Table of maximum gap near the Fermi level and distance to the site's neighbours for point defects in crystals that contain sulfur

This table covers maximum gap near the Fermi level and distance to the site's neighbours for 17 point defects in crystals that contain sulfur. The numbers come from calculations. They were run in Quantum ESPRESSO 7.5 with rev-vdW-DF2.

| crystal | crystal structure | defect | max. gap near the Fermi level (eV) | mean distance to neighbours (Å) |
|---|---|---|---|---|
| Mo4Te7S | P3m1 | Sb-doped, cell of 36 atoms | 0.21 | 2.874 |
| SnS | Pnma | 25% Ga | 0.22 | 2.438 |
| PbS | P6_3mc | Cl-doped, cell of 36 atoms | 0.23 | 3.142 |
| GeSb2Te3S | R3m | Cl-doped, cell of 28 atoms | 0.24 | 3.016 |
| WMoTe2S2 | P-6m2 | 12.5% I | 0.24 | 2.740 |
| MoS2 | P6_3/mmc | 25% Cl | 0.25 | 2.566 |
| WMoS4 | P-6m2 | Nb-doped, +1.6% biaxial strain in the (0001) plane, cell of 24 atoms | 0.34 | 2.453 |
| Pb4Se3S | Pmm2 | 16.7% I | 0.35 | 3.226 |
| GeS | Pnma | 12.5% Al | 0.35 | 2.390 |
| NbInTl4S6 | Cm | 16.7% P | 0.35 | 2.407 |
| Ge8TeSe5S2 | Pm | 10% P | 0.37 | 2.448 |
| WMo3Te4S4 | Pm | Ta-doped, cell of 24 atoms | 0.44 | 2.610 |
| WMoSe2S2 | P3m1 | Ta-doped, cell of 24 atoms | 0.50 | 2.506 |
| Mo2SeS3 | P-6m2 | Cl-doped, cell of 36 atoms | 0.51 | 2.479 |
| Ge4Se3S | Pm | 6.25% Sb | 0.52 | 2.670 |
| WMoSeS3 | P3m1 | Ta-doped, cell of 24 atoms | 0.58 | 2.450 |
| Ge2SeS | Pmn2_1 | 25% Br, +2.4% biaxial strain in the (010) plane | 0.64 | 2.942 |

The maximum gap near the Fermi level and the distance to the site's neighbours show no clear relation in this table. The top value of the maximum gap near the Fermi level belongs to Ge2SeS with 25% Br: 0.64 eV. The bottom value belongs to Sb-doped Mo4Te7S: 0.21 eV. The mean maximum gap near the Fermi level is 0.50 eV for the 7 crystals that contain selenium. It is 0.29 eV for the remaining ones.